# Results for films that contain tin: electron affinity, ionisation energy and band gap

Collected below are the electron affinity, ionisation energy and band gap of 14 films that contain tin, obtained from HSE06@PBE calculations carried out with GPAW. Relaxation of the crystal structures had been carried out with PBE before the present calculations.

```
crystal	crystal structure	film	electron affinity (eV)	ionisation energy (eV)	band gap (eV)
HfSnS4(110)	Imma	5.2 Å	4.6	6.7	2.1
GeSnO4(001)	P2_1/c	5.0 Å	6.4	8.7	2.3
SrSnO3(001)	Pnma	8.7 Å	4.6	7.2	2.6
MgSnP2(110)	I-42d	4.2 Å	3.9	6.1	2.2
SnTe(110)	rock salt	13.6 Å	3.8	4.6	0.8
MgSn2O3(010)	P2_1/m	8.0 Å	2.9	5.3	2.4
Ge2SnTe2Se(010)	Cm	4.2 Å	3.7	4.9	1.2
Zr2SnO6(010)	–	8 Å, Sn at the surface	3.9	7.2	3.3
Sr2ZrSnO6(100)	I4/m	8.7 Å	3.0	7.3	4.2
Si2Ge3Sn(010)	Imm2	12.3 Å, H-capped	3.3	4.5	1.2
Si2Sn(100)	I-4m2	6.2 Å, H-capped	3.3	5.0	1.6
SnS2(001)	Fd-3m	10.6 Å	4.9	6.6	1.7
SnC(110)	zinc blende	3.6 Å, H-capped	1.8	5.5	3.8
GeSnN2(010)	Ima2	3.9 Å	3.6	5.5	1.9
```

Broadly speaking, band gap and ionisation energy move together: the crystals whose band gap is larger mostly show a higher ionisation energy. The tendency is not without exceptions. Thus MgSn2O3(010) has a larger band gap than SnS2(001) (2.4 eV against 1.7 eV), yet its ionisation energy is lower: 5.3 eV compared with 6.6 eV. In the case of SnC(110) and GeSnO4(001), the trend fails as well. With 3.8 eV, the band gap of SnC(110) is larger than that of GeSnO4(001) (2.3 eV), whereas the ionisation energy of SnC(110), at 5.5 eV, is lower than the 8.7 eV of GeSnO4(001). No crystal in the table exceeds GeSnO4(001) in ionisation energy (8.7 eV), and none falls below Si2Ge3Sn(010) (4.5 eV).